# Crystals that contain selenium: effective hole mass, band gap and effective electron mass

For 14 crystals that contain selenium, the effective hole mass, band gap and effective electron mass were calculated with LAK, using VASP, and are given in the following table. The geometries on which these values rest were obtained by relaxation with PBE+D3(BJ). The mean atomic mass is determined by the formula alone and requires no calculation.

| crystal | hole mass (mₑ) | mean atomic mass (u) | band gap (eV) | electron mass (mₑ) |
|---|---|---|---|---|
| ZrSn3Se8 (P-3m1) | 0.310 | 89.9 | 0.45 | 0.457 |
| Hf2Se3S (P-3m1) | 0.482 | 104.3 | 0.84 | 0.472 |
| Sc2SeS2 (P-3m1) | 1.153 | 46.6 | 1.39 | 1.301 |
| Sn3Se5S (R3) | 0.627 | 87.0 | 1.01 | 0.312 |
| Hf2SnSe3S3 (Cm) | 0.556 | 89.9 | 0.78 | 0.517 |
| TiSn3SeS7 (P3m1) | 0.247 | 58.9 | 0.55 | 0.890 |
| Y4TeSeO4 (C2/m) | 0.452 | 62.6 | 1.87 | 2.396 |
| GaIn3TeSe3 (Cm) | 0.243 | 97.3 | 1.00 | 0.140 |
| PtSnSe2S2 (P-3m1) | 0.802 | 89.3 | 0.74 | 0.358 |
| ZrSn3Se4S4 (P3m1) | 0.318 | 74.3 | 0.65 | 0.527 |
| Ga2In2Se3S (R3m) | 0.289 | 79.8 | 1.12 | 0.172 |
| Al4TeSeS2 (P3m1) | 0.306 | 47.3 | 0.93 | 0.834 |
| Hf4SeS7 (P3m1) | 0.673 | 84.8 | 1.26 | 0.575 |
| SiSn3Se8 (P-3m1) | 0.703 | 84.7 | 0.77 | 0.402 |

Of all crystals listed, Y4TeSeO4 has the largest effective electron mass (2.396 mₑ) and GaIn3TeSe3 the smallest (0.140 mₑ). The mean atomic mass and the effective electron mass tend to move in opposite directions across the table. An exception is Hf2SnSe3S3 compared with Ga2In2Se3S. Although Hf2SnSe3S3 has the higher mean atomic mass, 89.9 u against 79.8 u, its effective electron mass of 0.517 mₑ is larger than the 0.172 mₑ of Ga2In2Se3S. Of the crystals listed, 3 contain tellurium. Their mean effective electron mass is 1.123 mₑ, while that of the others is 0.544 mₑ.